For 16 crystals of three elements, the density, mean nearest-neighbour distance and formation energy given here were obtained from PBEsol calculations carried out with VASP. The mean atomic mass needs no calculation of the crystal and is obtained from the formula alone.

| crystal | structure | density (g/cm³) | mean nearest-neighbour distance (Å) | mean atomic mass (u) | formation energy (eV/atom) |
|---|---|---|---|---|---|
| RbNaF2 | R-3m | 3.603 | 2.4984 | 36.61 | -2.64 |
| GaHO2 | Pmn2_1 | 5.444 | 1.3804 | 25.68 | -1.68 |
| Y2Pd2Pb | P4/mbm | 9.111 | 2.8461 | 119.57 | -0.86 |
| SrSn2As2 | R-3m | 5.814 | 2.8531 | 94.98 | -0.56 |
| Ti5Al10Rh | P4mm | 4.143 | 2.7292 | 38.25 | -0.49 |
| InPt2Sb | Pmn2_1 | 13.543 | 2.6785 | 156.69 | -0.43 |
| Cd3TeSe2 | P-3m1 | 7.213 | 2.8510 | 103.80 | -0.39 |
| Al2InAs3 | Cmc2_1 | 4.449 | 2.4838 | 65.59 | -0.35 |
| Mn3Fe3Si2 | P-6m2 | 7.525 | 2.4572 | 48.56 | -0.30 |
| TiCoMo | Ima2 | 8.198 | 2.4683 | 67.58 | -0.19 |
| Ag3AsS4 | Pmn2_1 | 5.029 | 2.3128 | 65.85 | -0.09 |
| Hg2TeSe | P4/mmm | 10.053 | 2.9198 | 151.94 | -0.07 |
| Ag3AuSn4 | Pmma | 9.191 | 2.8082 | 124.43 | -0.06 |
| FeCo2Ni | I-4m2 | 9.135 | 2.4604 | 58.10 | -0.01 |
| Ga3SbP2 | P2/m | 5.793 | 2.5920 | 65.48 | 0.03 |
| Hg2TeS | Fmmm | 9.244 | 2.7433 | 140.21 | 0.12 |

At one end of the range stands Hg2TeSe, whose mean nearest-neighbour distance of 2.9198 Å is the largest in the table, and at the other end GaHO2, with 1.3804 Å. The mean atomic mass and the mean nearest-neighbour distance tend to rise together: where the mean atomic mass is higher, the mean nearest-neighbour distance is mostly larger too. The tendency does not hold for every pair. InPt2Sb has the higher mean atomic mass (156.69 u against 94.98 u for SrSn2As2), yet its mean nearest-neighbour distance of 2.6785 Å is smaller than that of SrSn2As2, at 2.8531 Å. TiCoMo and Ti5Al10Rh likewise depart from the tendency, since TiCoMo has the higher mean atomic mass (67.58 u versus 38.25 u) while its mean nearest-neighbour distance of 2.4683 Å is smaller than the 2.7292 Å found for Ti5Al10Rh.